# Point defects in crystals that contain arsenic: maximum shift of a host atom and defect formation energy

Given: the maximum shift of a host atom and defect formation energy of 11 point defects in crystals that contain arsenic, as calculated with PET-OMat-S+D3(BJ) in UPET.

| crystal | crystal structure | defect | max. shift of a host atom (Å) | defect formation energy (eV) |
|---|---|---|---|---|
| Al2AsP | P3m1 | H interstitial, cell of 49 atoms | 0.62 | 1.41 |
| Al4In3As7 | R3m | H interstitial, cell of 43 atoms | 0.54 | 1.07 |
| In2AsP | R3m | In vacancy (next to 1 As and 3 P), cell of 27 atoms | 0.54 | 3.77 |
| GaIn4As3P2 | R3m | H interstitial, cell of 31 atoms | 0.48 | 0.94 |
| ZnSiAs2 | I-42d | Si vacancy, −1% biaxial strain in the (001) plane, cell of 31 atoms | 0.43 | 2.89 |
| K4ZnAs2 | R-3m | As-on-Zn antisite, cell of 28 atoms | 0.40 | 0.62 |
| GaAlAs2 | P-4m2 | As vacancy, cell of 31 atoms | 0.37 | 3.39 |
| GaAs | wurtzite | Ga interstitial, cell of 37 atoms | 0.14 | 2.35 |
| AlGa3As3P | Pm | Ga-on-P antisite, cell of 32 atoms | 0.10 | 2.49 |
| KHgAs | P6_3/mmc | K vacancy, cell of 23 atoms | 0.09 | 2.28 |
| Al4Ga2As3P3 | Pm | Ga-on-Al antisite (site 1 of 4), cell of 24 atoms | 0.01 | 0.31 |

At 0.62 Å, the maximum shift of a host atom of the H interstitial in Al2AsP is the largest. At 0.01 Å, that of the Ga-on-Al antisite in Al4Ga2As3P3 is the smallest. The maximum shift of a host atom gives no clear guide to the defect formation energy here. For the 3 crystals that contain indium, the mean maximum shift of a host atom is 0.52 Å. For the rest it is 0.27 Å. Neutral defects only, with energies for exchange of atoms with the pure elements.